A table of maximum shift of a host atom, defect formation energy and outward shift of the neighbours for point defects in crystals that contain silicon

Using PET-OMAD-S in UPET 0.3.1, we calculated the maximum shift of a host atom, defect formation energy and outward shift of the neighbours of 9 point defects in crystals that contain silicon, and the results are listed below.

| crystal | crystal structure | defect | max. shift of a host atom (Å) | defect formation energy (eV) | mean outward shift of neighbours (Å) |
|---|---|---|---|---|---|
| Si5Sn3 | P3m1 | Sn vacancy (next to 4 Sn), cell of 31 atoms | 0.570 | -0.3 | -0.542 |
| ZrTaSi2 | R-3m | Zr vacancy, cell of 27 atoms | 0.549 | 2.5 | -0.407 |
| Pd5PtSi3 | Amm2 | Pt-on-Si antisite (next to 7 Pd and 2 Pt), cell of 36 atoms | 0.452 | 3.7 | 0.128 |
| Si5SnC6 | P3m1 | Si-on-Sn antisite, cell of 48 atoms | 0.236 | -3.2 | -0.190 |
| TiNb2MoSi8 | C222 | Nb vacancy, cell of 23 atoms | 0.183 | 3.4 | -0.085 |
| TiMo2Si6 | C222 | Mo vacancy, cell of 35 atoms | 0.149 | 3.4 | -0.074 |
| W3Si4Ge2 | Fmm2 | W vacancy (next to 2 Ge and 8 Si), cell of 26 atoms | 0.119 | 3.2 | -0.019 |
| W2MoSi6 | C222 | Si-on-Mo antisite, cell of 36 atoms | 0.062 | 4.5 | 0.004 |
| SiGe3 | P2_1/m | Ge-on-Si antisite, cell of 32 atoms | 0.040 | 0.0 | 0.039 |

For outward shift of the neighbours, the extremes are the Pt-on-Si antisite in Pd5PtSi3 (0.128 Å), with the largest value, and the Sn vacancy in Si5Sn3 (-0.542 Å), with the smallest value. In most cases, the crystals with a larger outward shift of the neighbours show a smaller maximum shift of a host atom. Exceptions exist. Take the Pt-on-Si antisite in Pd5PtSi3: its outward shift of the neighbours, 0.128 Å, is larger than that of the Mo vacancy in TiMo2Si6, -0.074 Å. Yet its maximum shift of a host atom, 0.452 Å, is larger than that of the Mo vacancy in TiMo2Si6, 0.149 Å.